The rows hold 13 crystals of two elements. Their formation energy and volume per atom are calculated values, obtained with PET-OMat-S in UPET. The mean atomic masses need no calculation. The formulas fix them.

| crystal | formation energy (eV/atom) | volume per atom (Å³) | mean atomic mass (u) |
|---|---|---|---|
| HfPt3 (P6_3/mmc) | -1.0940 | 16.343 | 190.9 |
| LiTi2 (P6_3/mmc) | 0.3640 | 16.255 | 34.2 |
| CoRh (NiAs type) | 0.0556 | 12.737 | 80.9 |
| PdSn (NiAs type) | -0.5065 | 20.720 | 112.6 |
| InMo7 (Im-3m) | 0.2228 | 16.293 | 98.3 |
| Si7C (P3m1) | 0.2234 | 17.799 | 26.1 |
| ZnAg (CsCl type) | -0.0521 | 16.145 | 86.6 |
| VPt8 (I4/mmm) | -0.2846 | 15.257 | 179.1 |
| InSe (NiAs type) | -0.3995 | 26.589 | 96.9 |
| NiSi (P4/mmm) | -0.2891 | 11.239 | 43.4 |
| Ni2Pt (I4/mmm) | -0.0449 | 12.530 | 104.2 |
| Si5Ge (P31m) | 0.0169 | 20.892 | 35.5 |
| CoNi (P4/mmm) | 0.0044 | 10.824 | 58.8 |

The volume per atom does not follow the formation energy in any clear way.